**Point defects in crystals that contain gold, distance to the site's neighbours, change in volume per atom and density of states near the Fermi level**

The data set covers 6 point defects in crystals that contain gold. For each of them the table gives the distance to the site's neighbours, change in volume per atom and density of states near the Fermi level, calculated with HSEsol in the unnamed code.

\begin{tabular}{lrrrrr}
\hline
crystal & crystal structure & defect & mean distance to neighbours (Å) & change in volume (\%) & DOS within 0.4 eV of the Fermi level (states/eV per atom) \\
\hline
Ba3Zn2Au2P4 & P-3m1 & Cu-doped, cell of 44 atoms & 2.5257 & -0.4 & 0.060 \\
AuSn & NiAs type & 6.25\% Si & 2.6460 & -1.4 & 0.258 \\
Cu2AuPd6Sn3 & Pmmm & 25\% Ga & 2.7977 & 1.3 & 0.318 \\
In3Au4Sn3 & P3m1 & Ag-doped, cell of 30 atoms & 2.8308 & 0.1 & 0.312 \\
Ag3Au & I4/mmm & Cu-doped, cell of 32 atoms & 2.8340 & -0.8 & 0.229 \\
Au & fcc & Hf-doped, cell of 27 atoms & 2.8718 & 0.7 & 0.290 \\
\hline
\end{tabular}

In this table Cu2AuPd6Sn3 with 25% Ga reaches the largest change in volume per atom, 1.3 %, while AuSn with 6.25% Si has the smallest change in volume per atom, −1.4 %. Crystals with a larger change in volume per atom mostly have a higher density of states near the Fermi level as well. Against this tendency, the density of states near the Fermi level of Cu-doped Ba3Zn2Au2P4 (0.060 states/eV per atom) is lower than that of AuSn with 6.25% Si (0.258 states/eV per atom), although Cu-doped Ba3Zn2Au2P4 has a larger change in volume per atom (−0.4 % against −1.4 %).